Here are calculated values for 10 crystals that contain phosphorus, covering minimum direct gaps, obtained with r2SCAN0 using the unnamed plane-wave code. These calculations start from structures that had already been relaxed with PBEsol. The mean atomic mass given in the table is derived from the formula alone.

```
crystal        structure  mean atomic mass (u)  minimum direct gap (eV)
BPO4                 I-4                    18                   10.769
AlPO4                I-4                    20                    8.667
ScPO4                I-4                    23                    7.842
GaPO4                I-4                    27                    8.170
AlP          zinc blende                    29                    5.278
Al2GaIn2P5           R3m                    51                    2.883
Al2Ga4As3P3           Pm                    54                    2.845
Ga3In2P5             R3m                    59                    2.573
Al2Ga4Sb3P3           Pm                    66                    1.183
In5As4P              I-4                    90                    1.437
```

On the whole, a higher mean atomic mass goes along with a smaller minimum direct gap in this set. This does not hold for GaPO4 and ScPO4: the mean atomic mass of GaPO4 is higher (27 u compared with 23 u), but its minimum direct gap is larger, 8.170 eV against 7.842 eV.